**Crystals of two elements: volume per atom and band gap**

The table below lists the volume per atom and band gap of 8 crystals of two elements, as calculated with r2SCAN+D4 in the unnamed plane-wave code.

```
crystal     structure  volume per atom (Å³)  band gap (eV)
In2Au    antifluorite                 23.32          0.000
Cu2O            Pn-3m                 12.62          0.819
La2O3           P-3m1                 16.30          4.226
Ga2O3             R-3                  9.99          3.615
As2Se3           C2/m                 24.33          0.773
AuBr         P4_2/ncm                 27.90          1.883
ZnF2         P4_2/mnm                 11.45          4.282
AcBr3          P6_3/m                 33.34          4.603
```

The band gap is largest for AcBr3, which reaches 4.603 eV, and smallest for In2Au, which has 0.000 eV. No clear tendency links the volume per atom with the band gap in this set of crystals.